Overview of effective electron mass and effective hole mass in crystals of two elements

For 8 crystals of two elements, we calculated the effective electron mass and effective hole mass with PBEsol+D3(BJ) in GPAW 26.7.0, and the results are collected below. The geometries used here come from an earlier relaxation with r2SCAN+D3(BJ). The mean atomic mass depends only on the formula, so it is not an outcome of the calculations.

| crystal | structure | electron mass (mₑ) | hole mass (mₑ) | mean atomic mass (u) |
|---|---|---|---|---|
| HCl | Cmc2_1 | 0.43 | 1.6 | 18.23 |
| HBr | Cmc2_1 | 0.36 | 1.2 | 40.46 |
| SiBr4 | P2_1/c | 1.39 | 2.6 | 69.54 |
| GaSe | C2/m | 0.27 | 0.3 | 74.35 |
| GaSe | P6_3mc | 0.11 | 0.2 | 74.35 |
| SnSe2 | CdI2 type | 0.30 | 0.9 | 92.22 |
| InSe | P-6m2 | 0.07 | 0.1 | 96.90 |
| Bi2Se3 | R-3m | 0.12 | 0.2 | 130.97 |

Of all the entries, SiBr4 comes out with the largest effective electron mass (1.39 mₑ) and InSe with the smallest effective electron mass (0.07 mₑ). Broadly speaking, crystals whose effective hole mass is larger mostly have a larger effective electron mass too.